For 8 crystals that contain magnesium, the band gap, density, effective electron mass and volume per atom were calculated with SG4 in VASP. The values are collected in the following table.

```json
[
  {"crystal": "MgZnCd2Se4", "structure": "Amm2", "band gap (eV)": 1.0, "density (g/cm³)": 5.001, "electron mass (mₑ)": 0.10, "volume per atom (Å³)": 26.16},
  {"crystal": "MgGeAs2", "structure": "I-42d", "band gap (eV)": 0.7, "density (g/cm³)": 4.189, "electron mass (mₑ)": 0.07, "volume per atom (Å³)": 24.46},
  {"crystal": "Mg2Al3GaO8", "structure": "R-3m", "band gap (eV)": 4.4, "density (g/cm³)": 3.995, "electron mass (mₑ)": 0.35, "volume per atom (Å³)": 9.72},
  {"crystal": "MgGeN2", "structure": "I-42d", "band gap (eV)": 2.6, "density (g/cm³)": 4.439, "electron mass (mₑ)": 0.23, "volume per atom (Å³)": 11.69},
  {"crystal": "MgGeSb2", "structure": "I-42d", "band gap (eV)": 0.3, "density (g/cm³)": 4.569, "electron mass (mₑ)": 0.04, "volume per atom (Å³)": 30.93},
  {"crystal": "Mg2GeO4", "structure": "I-42d", "band gap (eV)": 3.3, "density (g/cm³)": 3.653, "electron mass (mₑ)": 0.35, "volume per atom (Å³)": 12.03},
  {"crystal": "MgBeC", "structure": "half-Heusler", "band gap (eV)": 0.7, "density (g/cm³)": 2.543, "electron mass (mₑ)": 0.28, "volume per atom (Å³)": 9.87},
  {"crystal": "MgZnCd2Te4", "structure": "Amm2", "band gap (eV)": 1.0, "density (g/cm³)": 5.295, "electron mass (mₑ)": 0.09, "volume per atom (Å³)": 32.34}
]
```

Crystals with a larger band gap tend to have a larger effective electron mass as well. MgZnCd2Se4 and MgBeC run against this tendency. MgZnCd2Se4 has the larger band gap of the two (1.0 eV and 0.7 eV), while its effective electron mass is smaller (0.10 mₑ and 0.28 mₑ).